**Computed substitution energy, distance to the site's neighbours and maximum gap near the Fermi level of chlorine-doped crystals**

This data set lists the substitution energy, distance to the site's neighbours and maximum gap near the Fermi level of 12 chlorine-doped crystals, all calculated with LDA in CP2K.

```
crystal	crystal structure	defect	substitution energy (eV)	mean distance to neighbours (Å)	max. gap near the Fermi level (eV)
Sb2Te2Se	P-1	Cl-doped, cell of 30 atoms	-0.472	3.08	0.24
Sb4Te3Se3	–	Cl-doped, sheet, cell of 20 atoms	-0.422	2.87	0.26
GeBi4Te7	P-3m1	Cl-doped, cell of 36 atoms	-0.421	2.98	0.33
ZrSnSe3S	P3m1	Cl-doped, cell of 24 atoms	-0.407	2.67	0.20
BiSbTeSe2	Cm	Cl-doped, cell of 30 atoms	-0.382	2.94	0.23
SbSBr	Pnma	Cl-doped, cell of 24 atoms	-0.062	2.80	1.49
Sb2TeSeS	R3m	Cl-doped, −1.5% biaxial strain in the (0001) plane, cell of 35 atoms	0.029	2.99	0.34
Se	P3_121	Cl-doped, −2.25% biaxial strain in the (0001) plane, cell of 27 atoms	0.145	2.64	0.20
MoTeSe	P6_3mc	Cl-doped, +1% biaxial strain in the (0001) plane, cell of 24 atoms	0.399	2.48	0.40
ZnCdSeS	R3m	Cl-doped, cell of 28 atoms	0.711	2.62	0.96
Zn6TeSe3S2	Pm	Cl-doped, cell of 24 atoms	0.915	2.54	0.50
MoSeS	C2/m	Cl-doped, cell of 24 atoms	1.114	2.47	0.52
```

There is a tendency, with some exceptions, for the distance to the site's neighbours to be smaller in crystals where the substitution energy is higher. Cl-doped Sb2TeSeS and Cl-doped Sb4Te3Se3 go against this tendency. The substitution energy of Cl-doped Sb2TeSeS (0.029 eV) is higher than that of Cl-doped Sb4Te3Se3 (−0.422 eV), yet its distance to the site's neighbours (2.99 Å) is larger than the distance to the site's neighbours of Cl-doped Sb4Te3Se3 (2.87 Å). Averaged over the 5 crystals that contain antimony, the substitution energy is −0.262 eV. For the remaining crystals the mean is 0.351 eV. Of all crystals in the table, Cl-doped MoSeS has the highest substitution energy (1.114 eV) and Cl-doped Sb2Te2Se the lowest (−0.472 eV).

Each defect here is neutral, and its energy is taken relative to the pure elements, with which atoms are exchanged.